Longitudinal speed of sound, Young's modulus and Poisson's ratio across crystals that contain bismuth

We collect here the longitudinal speed of sound, Young's modulus and Poisson's ratio of 15 crystals that contain bismuth. MACE-MPA-0 calculations in MACE provide every value.

<table>
<tr><th>crystal</th><th>structure</th><th>longitudinal speed of sound (km/s)</th><th>Young's modulus (GPa)</th><th>Poisson's ratio</th></tr>
<tr><td>PdPtBiSb</td><td>P3m1</td><td>3.429</td><td>73.29</td><td>0.38</td></tr>
<tr><td>AgSnBi</td><td>R-3m</td><td>2.191</td><td>20.79</td><td>0.38</td></tr>
<tr><td>LaBi2</td><td>Cmmm</td><td>2.677</td><td>40.07</td><td>0.36</td></tr>
<tr><td>LuBi2</td><td>Cmce</td><td>2.663</td><td>50.43</td><td>0.34</td></tr>
<tr><td>LuV2BiO8</td><td>I-4</td><td>5.543</td><td>139.49</td><td>0.33</td></tr>
<tr><td>TiCoBi</td><td>half-Heusler</td><td>4.878</td><td>156.73</td><td>0.33</td></tr>
<tr><td>AlGaBi2O6</td><td>R3</td><td>4.606</td><td>127.73</td><td>0.31</td></tr>
<tr><td>ZnInNiBi</td><td>P3m1</td><td>3.198</td><td>65.71</td><td>0.31</td></tr>
<tr><td>AlGaBiSb</td><td>R3m</td><td>3.744</td><td>57.29</td><td>0.31</td></tr>
<tr><td>Sc3BiO6</td><td>R32</td><td>6.299</td><td>160.94</td><td>0.31</td></tr>
<tr><td>BiSb2As5Te6</td><td>Pm</td><td>2.910</td><td>40.32</td><td>0.30</td></tr>
<tr><td>Ni2SnBi</td><td>P-6m2</td><td>3.837</td><td>109.17</td><td>0.29</td></tr>
<tr><td>LaLuBiP</td><td>R3m</td><td>3.751</td><td>89.62</td><td>0.28</td></tr>
<tr><td>LuAl2BiO6</td><td>P4/mmm</td><td>6.368</td><td>289.01</td><td>0.25</td></tr>
<tr><td>Sr4Bi2O</td><td>I4/mmm</td><td>3.580</td><td>63.66</td><td>0.24</td></tr>
</table>

A higher Young's modulus usually goes with a higher longitudinal speed of sound, although the trend is not strict. PdPtBiSb and AlGaBiSb run against this trend: PdPtBiSb has the higher Young's modulus (73.29 GPa against 57.29 GPa), yet its longitudinal speed of sound is lower, 3.429 km/s against 3.744 km/s. The 5 crystals that contain oxygen have a mean Young's modulus of 156.17 GPa, the others one of 70.34 GPa.